The table lists the layer spacing, mean nearest-neighbour distance and minimum direct gap of 9 sheets that contain selenium, calculated with LDA in the unnamed plane-wave code.

```
crystal	form	layer spacing (Å)	mean nearest-neighbour distance (Å)	minimum direct gap (eV)
BiSbSe3	2 layers	9.27	2.8324	0.36
Pt3Se4S2	2 layers	4.79	2.4303	0.36
SnSeS	3 layers	5.78	2.6136	0.99
Sc3BiTe5Se	2 layers	9.88	2.7795	0.25
GaInSeS	2 layers	7.86	2.4682	1.29
Sb4Te4SeS	2 layers	9.79	2.8134	0.45
Bi2Te2Se	2 layers	9.82	3.0208	0.50
ZnSnSe2	2 layers	7.71	2.5231	0.77
HfSe2	parallel, Se over a deeper Se	5.99	2.6350	1.25
```

The layer spacing peaks at 9.88 Å for Sc3BiTe5Se and bottoms out at 4.79 Å for Pt3Se4S2. In most pairs of crystals, the one with the larger layer spacing also has the larger mean nearest-neighbour distance.

Sc3BiTe5Se breaks the pattern relative to BiSbSe3. Its layer spacing is larger (9.88 Å against 9.27 Å), and still its mean nearest-neighbour distance is smaller (2.7795 Å against 2.8324 Å). Crystals that contain tellurium (3 of them) reach a mean layer spacing of 9.83 Å, against 6.90 Å for the rest.